Formation energy and volume per atom for a set of crystals of space group Immm that contain tin

This file holds formation energy and volume per atom for 9 crystals of space group Immm that contain tin. The values come from PBE calculations run in VASP. Unlike the other values, the mean atomic mass does not come from the calculations. It is fixed by the formula.

| crystal | mean atomic mass (u) | formation energy (eV/atom) | volume per atom (Å³) |
|---|---|---|---|
| Tm6Ni2Sn | 138.9 | -0.43 | 24.30 |
| Er6Co2Sn | 137.8 | -0.36 | 24.41 |
| Ge2SnTe3 | 107.8 | -0.14 | 29.11 |
| Sm3Mn4Sn4 | 104.2 | -0.29 | 22.73 |
| Ge2SnSe3 | 83.5 | -0.28 | 24.39 |
| Ti4Cr2AlSn4 | 72.5 | -0.09 | 18.65 |
| Ge2SnS3 | 60.0 | -0.26 | 21.73 |
| HfSiSn2O8 | 47.7 | -2.26 | 11.50 |
| SiGe2SnO8 | 35.0 | -1.80 | 10.06 |

The volume per atom is largest for Ge2SnTe3 and smallest for SiGe2SnO8. The values are 29.11 Å³ and 10.06 Å³. As a rule of thumb, a higher mean atomic mass comes with a larger volume per atom in this table. Some crystals do not follow it. Tm6Ni2Sn is an exception. Its mean atomic mass is higher than that of Ge2SnTe3 (138.9 u against 107.8 u). Yet its volume per atom is smaller: 24.30 Å³ against 29.11 Å³. Series with one element going down a group: Ge2SnS3 21.73 Å³, Ge2SnSe3 24.39 Å³, Ge2SnTe3 29.11 Å³. Each step gives a higher value of volume per atom. PBE usually gives volumes slightly larger than measured ones. So its densities are slightly too low. The calculations cannot tell whether each crystal can be made. Some of them are known only from calculations.